Computed Young's modulus, mean nearest-neighbour distance, Debye temperature and formation energy of crystals that contain antimony

MACE was used to compute the Young's modulus, mean nearest-neighbour distance, Debye temperature and formation energy of 9 crystals that contain antimony with MACE-MPA-0+D3(BJ). The table collects the results.

| crystal | Young's modulus (GPa) | mean nearest-neighbour distance (Å) | elastic Debye temperature (K) | formation energy (eV/atom) |
|---|---|---|---|---|
| La4Pt4Bi3Sb (P-43m) | 90.2 | 2.93 | 197.27 | -1.05 |
| Na2Sb2TeSe3 (Pm) | 50.8 | 2.91 | 219.12 | -0.63 |
| Al2Ga2SbAs3 (Cmm2) | 80.9 | 2.48 | 297.12 | -0.28 |
| AlGa5Sb2As4 (P1) | 78.6 | 2.49 | 276.81 | -0.24 |
| Ga2SbP (Pmc2_1) | 94.1 | 2.44 | 310.53 | -0.24 |
| TaFeSb (half-Heusler) | 193.7 | 2.54 | 320.47 | -0.24 |
| In6SbAs5 (P3m1) | 49.8 | 2.66 | 197.73 | -0.15 |
| AlGa5Sb6 (C222) | 67.0 | 2.65 | 238.94 | -0.11 |
| GaInSb2 (P-4m2) | 54.3 | 2.71 | 201.96 | -0.07 |

TaFeSb has the highest Debye temperature in the table, at 320.47 K. La4Pt4Bi3Sb has the lowest, at 197.27 K. As a rule, the Debye temperature goes down as the mean nearest-neighbour distance goes up. It is a tendency, not a law. Na2Sb2TeSe3 and In6SbAs5 go against the trend. The mean nearest-neighbour distance is 2.91 Å for Na2Sb2TeSe3 and 2.66 Å for In6SbAs5. But the Debye temperature is 219.12 K for Na2Sb2TeSe3 and 197.73 K for In6SbAs5, so it is higher for Na2Sb2TeSe3. The same happens with TaFeSb and Al2Ga2SbAs3. Of the two, TaFeSb has the larger mean nearest-neighbour distance (2.54 Å against 2.48 Å). Its Debye temperature, though, is higher: 320.47 K against 297.12 K.